Table of mean nearest-neighbour distance and surface energy for films with (001) faces that contain silicon

This table covers 13 films with (001) faces that contain silicon. For each crystal it gives the mean nearest-neighbour distance and surface energy. The values come from calculations with PET-OMat-S, run in UPET.

| crystal | crystal structure | film | mean nearest-neighbour distance (Å) | surface energy (J/m²) |
|---|---|---|---|---|
| TiSi(001) | Pnma | 7.5 Å | 2.4661 | 2.316 |
| FeSi(001) | P2_13 | 20.0 Å | 2.2811 | 2.224 |
| HfSi(001) | Pnma | 10.5 Å | 2.5682 | 2.202 |
| MoSi2(001) | I4/mmm | 3.9 Å | 2.5106 | 2.165 |
| RuSi(001) | P2_13 | 4.7 Å | 2.3958 | 2.029 |
| SiO2(001) | P4_12_12 | 7.1 Å | 1.5894 | 1.903 |
| NiSi(001) | Pnma | 11.0 Å | 2.2833 | 1.815 |
| Cr2WSi6(001) | C222 | 6.4 Å | 2.4924 | 1.710 |
| ZrSi2(001) | Cmcm | 9.2 Å | 2.5497 | 1.530 |
| Ti2Si3Ge(001) | P2/c | 4.3 Å | 2.4960 | 1.500 |
| ZrSiGe(001) | C2/c | 6.8 Å | 2.6408 | 1.430 |
| FeSiO3(001) | C2/c | 5.0 Å | 1.7219 | 0.885 |
| Ni2SiGe(001) | P2_1 | 14.1 Å | 2.3271 | 0.678 |

In this table, the mean nearest-neighbour distance and the surface energy show no clear relation.